Using VASP at the r2SCAN level, the band gap, density and formation energy were worked out for 9 crystals of space group Cm, as the table shows.

| crystal | band gap (eV) | density (g/cm³) | formation energy (eV/atom) |
|---|---|---|---|
| Si2GeC5 | 1.5 | 4.1 | 0.22 |
| SiGe3Pb2 | 0.0 | 6.6 | 0.20 |
| Ag4TeSe3S2 | 0.0 | 6.8 | -0.06 |
| Ga2InBi2As | 0.0 | 6.8 | -0.13 |
| Al3GaInSb5 | 1.1 | 4.8 | -0.24 |
| Hf7TiC5 | 0.0 | 11.7 | -0.92 |
| Nb3V2N5 | 0.0 | 7.5 | -1.34 |
| MgZnGe2O4 | 1.4 | 4.8 | -1.59 |
| HfTi3VN5 | 0.0 | 7.5 | -1.82 |

Crystals with a larger band gap mostly had a lower density. For the 3 crystals that contain germanium, the average density was 5.2 g/cm³. The remaining crystals averaged 7.5 g/cm³. The density ranged from 4.1 g/cm³ for Si2GeC5 to 11.7 g/cm³ for Hf7TiC5.